The table lists the mean nearest-neighbour distance and in-plane Young's modulus of 8 sheets that contain bromine, calculated with MACE-MPA-0 in MACE 0.3.16.

| crystal | mean nearest-neighbour distance (Å) | in-plane Young's modulus (N/m) |
|---|---|---|
| InBiPBr | 2.864 | 22.89 |
| FeBr2 | 2.644 | 27.72 |
| MnBr2 | 2.719 | 25.37 |
| NiBr2 | 2.561 | 41.07 |
| CrGaS2Br2 | 2.462 | 56.85 |
| ZnBr2 | 2.658 | 17.80 |
| CoBr2 | 2.608 | 36.84 |
| PdBr2 | 2.668 | 26.76 |

The in-plane Young's modulus ranges from 17.80 N/m for ZnBr2 to 56.85 N/m for CrGaS2Br2. Crystals with a higher in-plane Young's modulus tend to have a smaller mean nearest-neighbour distance. Compared with ZnBr2, MnBr2 has a higher in-plane Young's modulus (25.37 N/m against 17.80 N/m) but a larger mean nearest-neighbour distance (2.719 Å against 2.658 Å), contrary to the trend.